**Values of change in volume per atom and substitution energy in point defects in crystals that contain lutetium**

The following table gives calculated change in volume per atom and substitution energy for 10 point defects in crystals that contain lutetium. The calculations used PBEsol as implemented in VASP 6.6.1.

| crystal | crystal structure | defect | change in volume (%) | substitution energy (eV) |
|---|---|---|---|---|
| LuYO3 | P3m1 | Sc-doped, cell of 30 atoms | -0.6 | 0.596 |
| LuIn3 | Cu3Au type | Sc-doped, cell of 32 atoms | -0.5 | 0.059 |
| Lu2O3 | P-3m1 | Sc-doped, −1.5% biaxial strain in the (0001) plane, cell of 30 atoms | -0.3 | 0.022 |
| LuYTa2O8 | C2 | Nb-doped, cell of 24 atoms | -0.1 | 0.401 |
| LuFe2 | cubic Laves | Cu-doped, cell of 24 atoms | 1.0 | 0.303 |
| LuAl3 | P6_3/mmc | Cd-doped, cell of 24 atoms | 1.1 | 0.413 |
| LuAl2 | cubic Laves | Ca-doped, cell of 24 atoms | 1.1 | 0.642 |
| NaLuS2 | R-3m | As-doped, cell of 28 atoms | 1.1 | 3.433 |
| LuScTa2O8 | P2 | Zr-doped, cell of 24 atoms | 1.5 | 1.309 |
| LuPO4 | I4_1/amd | Sr-doped, cell of 36 atoms | 3.1 | 4.595 |

On the whole, the substitution energy increases with the change in volume per atom, though the trend admits exceptions. Cu-doped LuFe2 has a larger change in volume per atom than Sc-doped LuYO3 (1.0 % against -0.6 %), yet its substitution energy is lower, at 0.303 eV against 0.596 eV. The change in volume per atom is largest for Sr-doped LuPO4, with 3.1 %, and smallest for Sc-doped LuYO3, with -0.6 %.

The energies listed apply to neutral defects, taking the pure elements as the source and sink of exchanged atoms.